### Data for crystals that contain chromium: calculated density and Fermi velocity

The following data cover 10 crystals that contain chromium. For each, the table gives the density and Fermi velocity, calculated with LDA in VASP.

```
crystal  structure  density (g/cm³)  mean Fermi velocity (×10⁵ m/s)
Cr2Al       I4/mmm              6.1                           2.827
Cr2CO         R-3m              6.5                           2.042
CrN      rock salt              6.9                           3.399
CrMoN2       P-6m2              8.3                           2.713
TiCrCN      P4/mmm              6.0                           2.994
CrWB2         Amm2             11.7                           4.212
MnCrGa2    Heusler              8.3                           3.122
CrP      NiAs type              5.9                           3.656
ZrCrN2      P4/mmm              6.9                           5.340
CrCo2Ge    Heusler              9.1                           1.648
```

For these crystals the Fermi velocity and the density appear unrelated, at least in any way that is clear from the table.